### Results for iodine-doped crystals: change in volume per atom, distance to the site's neighbours and density of states near the Fermi level

For 11 iodine-doped crystals, the change in volume per atom, distance to the site's neighbours and density of states near the Fermi level were computed at the PBE+D3(BJ) level in VASP 6.6.1 and are listed here.

```
crystal     crystal structure                     defect  change in volume (%)  mean distance to neighbours (Å)  DOS within 0.4 eV of the Fermi level (states/eV per atom)
TaMoSeS3                 P3m1  I-doped, cell of 24 atoms                 0.368                            2.729                                                      0.357
TiNbTe2Se2                 Pm  I-doped, cell of 24 atoms                 2.543                            2.805                                                      0.575
IrRuBr6                 P-31m  I-doped, cell of 24 atoms                 1.388                            2.648                                                      0.380
ScNbSe2S2                P3m1  I-doped, cell of 24 atoms                 3.642                            2.853                                                      0.553
Ta2CS2                   R-3m  I-doped, cell of 35 atoms                 3.459                            2.848                                                      0.265
TaPt2Se2S4              P-3m1  I-doped, cell of 36 atoms                 1.849                            2.725                                                      0.342
VWS4                    P-6m2  I-doped, cell of 24 atoms                 1.624                            2.741                                                      0.329
TiTe2               CdI2 type  I-doped, cell of 27 atoms                 0.916                            2.797                                                      0.525
PtSeS                    P3m1  I-doped, cell of 27 atoms                 6.183                            2.691                                                      0.245
Hf2TeSe3                 P3m1  I-doped, cell of 24 atoms                 1.750                            2.939                                                      0.252
TaWSe4                  P-6m2  I-doped, cell of 24 atoms                 0.226                            2.746                                                      0.341
```

No clear trend linked the change in volume per atom to the density of states near the Fermi level in this set of crystals. The density of states near the Fermi level was highest for I-doped TiNbTe2Se2 (0.575 states/eV per atom) and lowest for I-doped PtSeS (0.245 states/eV per atom).